### Table of change in volume per atom and distance to the site's neighbours for point defects in crystals that contain arsenic

Listed here are 16 point defects in crystals that contain arsenic with their change in volume per atom and distance to the site's neighbours. These are calculated values, obtained with PBEsol in the unnamed code, not measurements.

| crystal | crystal structure | defect | change in volume (%) | mean distance to neighbours (Å) |
|---|---|---|---|---|
| InAs | zinc blende | 3.7% B | -2.28 | 2.19 |
| In2AsP | P-4m2 | C-doped, cell of 32 atoms | -2.85 | 2.21 |
| Ga4In2As3P3 | P1 | Si-doped, cell of 36 atoms | -0.83 | 2.36 |
| Ga3In4As7 | R3m | Fe-doped, cell of 42 atoms | -0.69 | 2.39 |
| Ga6AsP5 | P3m1 | 5% Ge | 0.51 | 2.40 |
| Ga3SbAs2 | P3m1 | S-doped, cell of 24 atoms | -1.61 | 2.48 |
| Al3Ga2InAs3P3 | Cm | S-doped, cell of 36 atoms | 0.21 | 2.49 |
| SrCuAs | P6_3/mmc | Pd-doped, cell of 24 atoms | 0.92 | 2.49 |
| Al4SbAs3 | P-42m | 12.5% Si, +1.5% biaxial strain in the (001) plane | -0.62 | 2.50 |
| MoAs | P6_3/mmc | W-doped, cell of 32 atoms | 0.05 | 2.54 |
| In3AsP2 | Imm2 | 11.1% Si | -0.15 | 2.55 |
| Al4AsP3 | Amm2 | Sn-doped, cell of 48 atoms | 1.54 | 2.60 |
| AlGa2SbAs2 | P3m1 | Cd-doped, cell of 24 atoms | 0.88 | 2.62 |
| Ga5InAs6 | Pm | 4.17% Sn | 0.85 | 2.62 |
| Ga6Sb5As | Cm | Si-doped, cell of 36 atoms | 0.30 | 2.63 |
| GaAs | zinc blende | 6.25% Sb | 2.99 | 2.74 |

As a rule, crystals with a larger change in volume per atom also have a larger distance to the site's neighbours, though the tendency is not strict. Ga6AsP5 with 5% Ge and Al4SbAs3 with 12.5% Si show an exception. The change in volume per atom is larger for Ga6AsP5 with 5% Ge (0.51 %, against -0.62 % for Al4SbAs3 with 12.5% Si), yet the distance to the site's neighbours of Ga6AsP5 with 5% Ge is smaller: 2.40 Å against 2.50 Å. The largest change in volume per atom in the table belongs to GaAs with 6.25% Sb (2.99 %). The smallest change in volume per atom belongs to C-doped In2AsP (-2.85 %). Of the crystals listed, 7 contain indium. Their mean change in volume per atom is -0.82 %, while that of the others is 0.55 %.